For 13 molybdenum vacancies, density of states near the Fermi level and defect formation energy were calculated with PBE using VASP. The results are listed below.

| crystal | crystal structure | defect | DOS within 0.4 eV of the Fermi level (states/eV per atom) | defect formation energy (eV) |
|---|---|---|---|---|
| AlW3Mo2N6 | Cm | Mo vacancy (site 2 of 2), cell of 35 atoms | 0.35 | -0.147 |
| WMo3N4 | P-6m2 | Mo vacancy (site 1 of 2), cell of 31 atoms | 0.40 | 0.821 |
| NbMo2CN2 | P3m1 | Mo vacancy (next to 6 N), cell of 23 atoms | 0.36 | 1.652 |
| Mo3Si | Pm-3n | Mo vacancy, cell of 31 atoms | 0.54 | 1.776 |
| TiMoN2 | P3m1 | Mo vacancy (site 1 of 2), cell of 31 atoms | 0.48 | 1.918 |
| MoSnO4 | Cmmm | Mo vacancy, cell of 23 atoms | 0.17 | 2.155 |
| CuIrMo6 | P4/mmm | Mo vacancy (next to 4 Ir and 8 Mo), cell of 31 atoms | 0.86 | 2.324 |
| MoSiC2 | P6_3mc | Mo vacancy, cell of 31 atoms | 0.41 | 2.360 |
| HfMoCN | P3m1 | Mo vacancy, cell of 35 atoms | 0.33 | 3.173 |
| NbWMo2 | Cmm2 | Mo vacancy (14-fold site), cell of 35 atoms | 0.65 | 3.598 |
| TiMoC | P3m1 | Mo vacancy, cell of 26 atoms | 0.62 | 3.937 |
| ZrMoN2 | P-6 | Mo vacancy (site 2 of 3), cell of 35 atoms | 0.34 | 4.031 |
| TaMoC2 | P-6m2 | Mo vacancy, cell of 35 atoms | 0.46 | 5.611 |

Of all entries, the Mo vacancy in CuIrMo6 shows the highest density of states near the Fermi level and the Mo vacancy in MoSnO4 the lowest: 0.86 states/eV per atom against 0.17 states/eV per atom. The data show no consistent pattern between defect formation energy and density of states near the Fermi level. Of the crystals, 6 contain nitrogen. Their density of states near the Fermi level averages 0.38 states/eV per atom, against 0.53 states/eV per atom for the remainder.

Only neutral defects are considered. The atoms involved are exchanged with the pure elements.